Young's modulus and band gap of crystals that contain sulfur

Below are the calculated Young's modulus and band gap of 12 crystals that contain sulfur. The calculations used rev-vdW-DF2 as implemented in Quantum ESPRESSO 7.5. The mean atomic mass is not a result of the calculations, but follows directly from the chemical formula.

| crystal | structure | Young's modulus (GPa) | mean atomic mass (u) | band gap (eV) |
|---|---|---|---|---|
| GeS | rock salt | 120.10 | 52 | 0.0 |
| MoSeS | P3m1 | 80.32 | 69 | 0.0 |
| PbS | NiAs type | 67.70 | 120 | 0.0 |
| ZrSeS | P2/m | 58.12 | 67 | 0.3 |
| AlSiPS | P3m1 | 57.11 | 30 | 0.9 |
| SnS | NiAs type | 56.47 | 75 | 0.0 |
| TiPtSe2S2 | Cm | 55.57 | 78 | 0.2 |
| GaInS2 | Cm | 52.79 | 62 | 1.3 |
| SnSeS | P3m1 | 49.80 | 77 | 0.7 |
| Bi4Te4SO | P2/m | 40.83 | 139 | 0.2 |
| SiS2 | Ibam | 19.68 | 31 | 2.5 |
| SiTeS | Ima2 | 15.35 | 63 | 0.7 |

In most pairs of crystals, the one with the higher Young's modulus has the smaller band gap. The comparison of AlSiPS with Bi4Te4SO runs against the tendency: the Young's modulus of AlSiPS is higher (57.11 GPa against 40.83 GPa), whereas its band gap is larger (0.9 eV against 0.2 eV). In Young's modulus, the table spans from SiTeS, at 15.35 GPa, up to GeS, at 120.10 GPa. Separating the table into crystals that contain silicon and those that do not gives mean Young's moduli of 30.71 GPa for the 3 in the first group and 64.63 GPa for the rest.